In the following table, 11 crystals of space group P4/mmm that contain nickel are compared by their density and volume per atom. These values come from calculations with PBEsol in VASP 6.6.1. The column with the mean atomic mass follows from the formula alone and is not a calculated result.

| crystal | density (g/cm³) | mean atomic mass (u) | volume per atom (Å³) |
|---|---|---|---|
| ScAl2Ni | 4.3 | 39.40 | 15.3 |
| Al4CoNi3 | 6.1 | 42.87 | 11.6 |
| Al6Ni5Rh | 6.4 | 46.52 | 12.0 |
| Al4Ni15Ge | 8.1 | 53.05 | 10.9 |
| Fe5Co3Ni2 | 8.7 | 57.34 | 11.0 |
| Ta2Al8NiCu | 5.3 | 58.33 | 18.4 |
| Al4Ni3Pt | 8.0 | 59.89 | 12.4 |
| Ni3PtSi4 | 8.5 | 60.44 | 11.8 |
| InNi2Cu | 9.6 | 73.94 | 12.8 |
| Al4NiCuW2 | 9.0 | 74.73 | 13.8 |
| MnNi3Pt2 | 13.8 | 103.53 | 12.5 |

Looking at the density, the two ends of the range are MnNi3Pt2 with 13.8 g/cm³ and ScAl2Ni with 4.3 g/cm³. The density and the mean atomic mass seem to follow each other: in most cases, a crystal with a higher density also has a higher mean atomic mass.

Al6Ni5Rh and Ta2Al8NiCu go against this tendency. Al6Ni5Rh has the higher density of the two (6.4 g/cm³ against 5.3 g/cm³), but its mean atomic mass (46.52 u) is lower than that of Ta2Al8NiCu (58.33 u). For Ta2Al8NiCu the volume per atom is 18.4 Å³, compared with 12.0 Å³ for Al6Ni5Rh. Because density equals the mean atomic mass divided by the volume per atom, this larger volume is why Ta2Al8NiCu is the less dense crystal despite its heavier atoms. A further exception is Fe5Co3Ni2. Its density is higher than that of Al4Ni3Pt (8.7 g/cm³ compared with 8.0 g/cm³), yet its mean atomic mass (57.34 u) is lower than that of Al4Ni3Pt (59.89 u). Al4Ni3Pt is less dense than Fe5Co3Ni2 even though its atoms are heavier on average. This follows from the extra room its atoms take up, 12.4 Å³ per atom against 11.0 Å³, since density is mean atomic mass over volume per atom. Taking only the 7 crystals that contain aluminium, the mean density comes out as 6.7 g/cm³, compared with 10.2 g/cm³ for the remaining ones.